**Calculated phonon-limited electron mobility at 300 K and mean nearest-neighbour distance of crystals of two elements**

Using VASP at the r2SCAN+rVV10 level, we obtained the phonon-limited electron mobility at 300 K and mean nearest-neighbour distance of 9 crystals of two elements, as listed below. Mobilities combine HSE06 bands (VASP) with GGA electron–phonon couplings (Quantum ESPRESSO).

| crystal | structure | electron mobility at 300 K (cm²/(V s)) | mean nearest-neighbour distance (Å) |
|---|---|---|---|
| BN | zinc blende | 1260.0 | 1.56 |
| BN | R3m | 257.8 | 1.44 |
| WSe2 | P6_3/mmc | 194.7 | 2.53 |
| BS | R-3m | 151.1 | 1.82 |
| SiS2 | CdI2 type | 95.6 | 2.30 |
| SnS2 | CdI2 type | 53.4 | 2.57 |
| BN | P6_3/mmc | 52.2 | 1.44 |
| BN | P-6m2 | 34.5 | 1.44 |
| HfS2 | CdI2 type | 28.4 | 2.54 |

BN (zinc blende) shows the highest phonon-limited electron mobility at 300 K in the set, 1260.0 cm²/(V s), and HfS2 the lowest, 28.4 cm²/(V s). No clear relation between mean nearest-neighbour distance and phonon-limited electron mobility at 300 K is apparent in this table.